### Calculated maximum atomic spin moments of crystals of space group P-3m1

This table gives calculated values of maximum atomic spin moments for 14 crystals of space group P-3m1. The calculations were done with AM05 in SIESTA. Before these calculations, the crystal structures were relaxed with a different method, PBEsol. The mean atomic mass is included for comparison. It follows from the formula rather than from the calculations.

<table>
<tr><th>crystal</th><th>max. spin moment of an atom (μB)</th><th>mean atomic mass (u)</th></tr>
<tr><td>ZnCu2SnO4</td><td>0.000</td><td>47</td></tr>
<tr><td>Sc5NiN6</td><td>0.545</td><td>31</td></tr>
<tr><td>Ba2CoCuO6</td><td>0.697</td><td>49</td></tr>
<tr><td>CrMo3N4</td><td>0.884</td><td>49</td></tr>
<tr><td>Sc5FeN6</td><td>0.942</td><td>30</td></tr>
<tr><td>Fe8CoNi3</td><td>2.404</td><td>57</td></tr>
<tr><td>Fe8Ni3Cu</td><td>2.464</td><td>57</td></tr>
<tr><td>Fe8Ni3Pt</td><td>2.648</td><td>68</td></tr>
<tr><td>LiCrTe2</td><td>3.301</td><td>79</td></tr>
<tr><td>CrCuTe2</td><td>3.338</td><td>93</td></tr>
<tr><td>ScMn2Sb2</td><td>3.361</td><td>80</td></tr>
<tr><td>MnFeTe2</td><td>3.399</td><td>91</td></tr>
<tr><td>CrAuTe2</td><td>3.405</td><td>126</td></tr>
<tr><td>LaFeO3</td><td>3.981</td><td>49</td></tr>
</table>

The maximum atomic spin moment ranges from 0.000 μB for ZnCu2SnO4 up to 3.981 μB for LaFeO3. Broadly speaking, where the maximum atomic spin moment is larger, the mean atomic mass is higher as well. Compare LaFeO3 with LiCrTe2. Although LaFeO3 has the larger maximum atomic spin moment of the two (3.981 μB and 3.301 μB), its mean atomic mass of 49 u is lower than the 79 u of LiCrTe2.